## Calculated formation energy and density of states near the Fermi level of crystals of space group P2/m

Each row of the table is one of 15 crystals of space group P2/m, and the columns give its formation energy and density of states near the Fermi level. The numbers were calculated in VASP with PBEsol.

```
crystal     formation energy (eV/atom)  DOS within 0.2 eV of the Fermi level (states/eV per atom)
Sc4Sb2AsP                      -1.2067                                                      0.218
VFeB8                          -0.3130                                                      0.262
HfNb2MoN4                      -1.1661                                                      0.267
Zr2TiMoN4                      -1.5546                                                      0.347
Zr2HfTiN4                      -1.9405                                                      0.377
PtSnTe4                        -0.1721                                                      0.379
PdPtTe2Se2                     -0.3745                                                      0.415
In4Cu3Au                       -0.0330                                                      0.418
MnCoAs4                        -0.3269                                                      0.420
Al7Co                          -0.0549                                                      0.471
Ti2SiGe                        -0.5715                                                      0.561
TiNiTe4                        -0.3819                                                      0.689
MnFe4Ni5                       -0.0243                                                      0.874
Co3Ni4Pd                        0.0276                                                      1.082
Ni7Pd                           0.0379                                                      1.651
```

As a rule, the density of states near the Fermi level is higher where the formation energy is higher. This is a tendency, not a strict law. PtSnTe4 and Ti2SiGe are an example where the tendency fails: the formation energy of PtSnTe4 is higher (-0.1721 eV/atom against -0.5715 eV/atom), and still its density of states near the Fermi level, 0.379 states/eV per atom, is lower than the 0.561 states/eV per atom found for Ti2SiGe. The same happens for In4Cu3Au and TiNiTe4. Although In4Cu3Au has a higher formation energy (-0.0330 eV/atom, against -0.3819 eV/atom for TiNiTe4), its density of states near the Fermi level is lower, at 0.418 states/eV per atom compared with 0.689 states/eV per atom. Of the crystals listed, Ni7Pd has the highest formation energy (0.0379 eV/atom) and Zr2HfTiN4 the lowest (-1.9405 eV/atom). Of the crystals in the table, 3 contain nitrogen. Their formation energy averages -1.5537 eV/atom, while the other crystals average -0.2828 eV/atom.